# Crystals of space group P-3m1: calculated mean nearest-neighbour distance and maximum zone-centre phonon frequency without LO shift

This table collects the calculated mean nearest-neighbour distance and maximum zone-centre phonon frequency without LO shift of 10 crystals of space group P-3m1. SevenNet serves for all calculations, which use SevenNet-0.

| crystal | mean nearest-neighbour distance (Å) | max. phonon at Γ, no LO shift (cm⁻¹) |
|---|---|---|
| Nd2TeS2 | 2.912 | 220.86 |
| Au5PdSn6 | 2.845 | 129.87 |
| Mn3CdTe4 | 2.892 | 135.04 |
| Li2ScAlO4 | 1.854 | 895.26 |
| Ti4Fe2CN | 2.222 | 545.48 |
| Nb4BCS2 | 2.330 | 468.40 |
| Al6Co2NiRu3 | 2.527 | 312.21 |
| Ca2PbH6 | 2.327 | 979.18 |
| Hf2CO | 2.281 | 518.90 |
| Hf2VCN2 | 2.212 | 553.39 |

The mean nearest-neighbour distance and the maximum zone-centre phonon frequency without LO shift run in opposite directions: where the mean nearest-neighbour distance is larger, the maximum zone-centre phonon frequency without LO shift is usually lower. The trend does not hold for Nd2TeS2 and Au5PdSn6. Although the mean nearest-neighbour distance of Nd2TeS2 is larger (2.912 Å against 2.845 Å), its maximum zone-centre phonon frequency without LO shift is higher (220.86 cm⁻¹ against 129.87 cm⁻¹). Of all entries, Nd2TeS2 shows the largest mean nearest-neighbour distance, at 2.912 Å, while Li2ScAlO4 shows the smallest mean nearest-neighbour distance, at 1.854 Å.

Such calculations cannot tell whether each crystal is accessible in practice. Some of the structures exist only on paper.